This table covers 14 crystals of space group R-3c that contain oxygen. For each crystal it gives refractive index and elastic constant C33. The values come from PBEsol calculations run in VASP.

```
crystal,long-wavelength refractive index,C33 (GPa)
SO3,2.50,540
TeO3,2.30,259
Sc2O3,2.20,253
LaAlO3,2.18,408
AlInO3,2.13,304
Ga2O3,2.09,341
AgNO3,2.06,45
Y2O3,2.05,177
MgGeO3,1.97,139
LiAsO3,1.97,77
Sr3LiAsO6,1.95,195
MgSiO3,1.81,149
MgCO3,1.67,150
LiNO3,1.65,70
```

As a rule, the refractive index is higher in crystals whose elastic constant C33 is higher. The tendency does not hold for every pair. For MgCO3, the elastic constant C33 is higher than for AgNO3 (150 GPa and 45 GPa), but the refractive index is lower (1.67 and 2.06). The series MgCO3 1.67, MgSiO3 1.81, MgGeO3 1.97 replaces one element by the next one down its group. Each step raises the refractive index. The highest refractive index in the table is that of SO3, 2.50. The lowest is that of LiNO3, 1.65.